## Calculated formation energy, minimum optical phonon frequency and volume per atom of crystals of two elements

This table holds calculated formation energy, minimum optical phonon frequency and volume per atom for 12 crystals of two elements. I ran the calculations in GPAW 26.7.0 at the PBEsol level. The mean atomic mass in the table is not a calculated result. It follows from the formula.

```
crystal     structure  mean atomic mass (u)  formation energy (eV/atom)  min. optical phonon at Γ (cm⁻¹)  volume per atom (Å³)
CoB         NiAs type                  34.9                       −0.33                              283                  8.00
MnFe3          P4/mmm                  55.6                        0.04                              212                 10.88
TiZn3           Fm-3m                  61.0                       −0.11                              161                 14.14
Rh2Ru            Immm                 102.3                        0.01                              159                 13.51
Ta2Co    antifluorite                 140.3                        0.28                              158                 16.93
Ir3Mo      Cu3Au type                 168.2                       −0.28                              119                 14.22
Si3Ge            Fmm2                  39.2                        0.12                              113                 21.95
AgAu3      Cu3Au type                 174.7                       −0.05                               90                 17.08
Ru3W             Pmmm                 121.8                        0.07                               87                 13.95
CdS         NiAs type                  72.2                       −0.51                               60                 19.95
BaAu2          P6/mmm                 177.1                       −0.67                               50                 27.39
Sn3N4          P6_3/m                  58.9                        0.20                               35                 16.48
```

As a rule, the volume per atom falls as the minimum optical phonon frequency rises in this table, though not in every case. I note Ta2Co and Ru3W as one departure from the rule. The minimum optical phonon frequency of Ta2Co (158 cm⁻¹) is higher than that of Ru3W (87 cm⁻¹), and still its volume per atom, 16.93 Å³, is larger than 13.95 Å³. In this table the highest minimum optical phonon frequency belongs to CoB, with 283 cm⁻¹, and the lowest minimum optical phonon frequency to Sn3N4, with 35 cm⁻¹.